This entry collects the mean nearest-neighbour distance and surface energy of 12 films with (11-20) faces. The values are results of PET-OMat-S calculations performed with UPET.

```
crystal,crystal structure,film,mean nearest-neighbour distance (Å),surface energy (J/m²)
CdSe(11-20),NiAs type,10.2 Å,2.711,0.2
Mg2AsI(11-20),R3m,6.7 Å,2.606,0.3
Al2SbAs(11-20),R3m,10.6 Å,2.520,0.6
GaAlAs2(11-20),R3m,16.0 Å,2.472,0.6
AlAs(11-20),wurtzite,12.1 Å,2.455,0.6
CeZnAgAs2(11-20),P3m1,6.5 Å,2.626,0.7
Mg3P2(11-20),P-3m1,6.2 Å,2.560,0.9
LaY(11-20),R3m,3.7 Å,3.440,1.0
LiPd(11-20),WC type,9.6 Å,2.604,1.1
MgZr(11-20),R-3m,10.6 Å,2.999,1.2
Hf(11-20),hcp,4.8 Å,2.946,1.7
TaN(11-20),WC type,8.8 Å,2.152,2.6
```

The mean nearest-neighbour distance and the surface energy do not appear to be related in any systematic way here. The mean nearest-neighbour distance ranges from 2.152 Å for TaN(11-20) to 3.440 Å for LaY(11-20).